Calculations with HSE06, performed in VASP 6.6.1, provide the electron affinity and band gap of the 9 films that contain aluminium gathered in the following table. All calculations start from crystal structures that were first relaxed with PBEsol.

```
crystal              crystal structure                    film  electron affinity (eV)  band gap (eV)
Al5Ga2In3N10(11-20)                  –  8 Å, Ga at the surface                     3.9            2.5
AlAs(110)                  zinc blende                  12.0 Å                     4.2            1.7
AlP(110)                   zinc blende                   5.8 Å                     5.0            1.0
Al2PN(11-20)                       R3m                   3.4 Å                     2.9            3.6
Al4C3(11-20)                      R-3m                   6.7 Å                     3.0            2.2
AlIn2Sb2As(11-20)                 P3m1                   8.9 Å                     3.7            1.4
AlGaPN(11-20)                     P3m1                   7.0 Å                     3.8            2.0
Al2SbP(11-20)                      R3m                  10.3 Å                     4.4            1.0
Al2GaAs3(100)                    I-4m2                  10.0 Å                     4.3            1.4
```

Among these crystals, AlP(110) has the largest electron affinity, at 5.0 eV, while Al2PN(11-20) has the smallest, at 2.9 eV. The electron affinity and the band gap broadly move in opposite directions: where the electron affinity is larger, the band gap is usually smaller. Among the departures from this tendency is Al5Ga2In3N10(11-20). Its electron affinity of 3.9 eV exceeds the 3.7 eV of AlIn2Sb2As(11-20), whereas its band gap (2.5 eV) is larger than the 1.4 eV found for AlIn2Sb2As(11-20).